Crystals that contain tin: band gap and volume per atom

We calculated the band gap and volume per atom of 18 crystals that contain tin with r2SCAN+D3(BJ), using VASP. The results are collected in the table.

```
crystal,structure,band gap (eV),volume per atom (Å³)
SnS2,P6_3mc,1.6,22.9
GeSnSe2S2,C2/m,0.5,23.3
HfSn2Se4S2,Cm,0.6,25.1
GeSnS4,P3m1,0.9,21.3
PtSnTe2S2,P2/m,0.3,25.7
MoSnS4,Cm,0.0,20.4
Si2Sn,I4/mmm,0.0,19.0
SnTeSe,P2_1/m,0.0,29.5
Sn2SeO3,R-3m,2.2,16.9
TaReSn2S8,Pmm2,0.0,20.9
Pt2SnSe4S2,C2,0.9,22.9
SnSe2,Ibam,1.6,32.8
Si2Sn,P6/mmm,0.0,19.6
HfTaSnSe6,P3m1,0.0,24.4
ZrSn3S8,P-3m1,0.9,23.0
SnSe2,R3m,0.0,25.0
Sn5TeSe8S,P3m1,0.0,26.5
Sn4Se7S,Pm,1.0,25.9
```

The largest volume per atom in the table was found for SnSe2 (Ibam), at 32.8 Å³. The smallest volume per atom was that of Sn2SeO3, at 16.9 Å³. The band gap did not follow the volume per atom in any clear way here. Although their volumes per atom were close, 22.9 Å³ for SnS2 and 23.3 Å³ for GeSnSe2S2, the band gap differed clearly: 1.6 eV against 0.5 eV.